## Crystals of space group P-3m1: calculated band gaps

Calculations with TPSS in Quantum ESPRESSO supplied the band gaps shown here for 8 crystals of space group P-3m1. Structures used here were relaxed beforehand with PBEsol. Only the formula is needed for the mean atomic mass, so it is not a result of the calculations.

| crystal | mean atomic mass (u) | band gap (eV) |
|---|---|---|
| Hf4Al2CN | 99 | 0.00 |
| BaSr2Hg3 | 152 | 0.00 |
| Ni2Pt | 104 | 0.00 |
| Ni2Pd | 75 | 0.00 |
| SrCd2P2 | 75 | 0.89 |
| CaCd2P2 | 65 | 1.00 |
| Rb3BrCl2 | 68 | 5.06 |
| K3BrCl2 | 45 | 5.12 |

Crystals with a higher mean atomic mass mostly have a smaller band gap, though there are exceptions. For Rb3BrCl2 (mean atomic mass 68 u, band gap 5.06 eV) and CaCd2P2 (mean atomic mass 65 u, band gap 1.00 eV), the tendency fails: the higher mean atomic mass belongs to Rb3BrCl2, yet its band gap is larger.